For 8 crystals of space group P3m1 that contain carbon, we calculated the formation energy, mean nearest-neighbour distance and density with PBE, using VASP. The results are collected in the table that follows.

| crystal | formation energy (eV/atom) | mean nearest-neighbour distance (Å) | density (g/cm³) |
|---|---|---|---|
| Si2Ge3C | 0.391 | 2.2108 | 4.21 |
| TiNb3Si2C6 | -0.044 | 1.9953 | 4.90 |
| SiGe2C3 | 0.173 | 1.9384 | 4.99 |
| ZrNb3Si2C6 | -0.026 | 2.0078 | 5.16 |
| Si4Ge2PbC3 | 0.143 | 2.1211 | 5.38 |
| HfNb3Si2C6 | -0.041 | 2.0063 | 6.10 |
| HfNb3Al2C2 | -0.626 | 2.3706 | 7.36 |
| VTlSnC | 0.960 | 2.1782 | 7.71 |

Of all the crystals in the table, VTlSnC has the highest formation energy, at 0.960 eV/atom, and HfNb3Al2C2 has the lowest, at -0.626 eV/atom. Among these crystals, no consistent link between the formation energy and the mean nearest-neighbour distance stands out.

It is known that PBE gives slightly too large volumes, and hence slightly too low densities.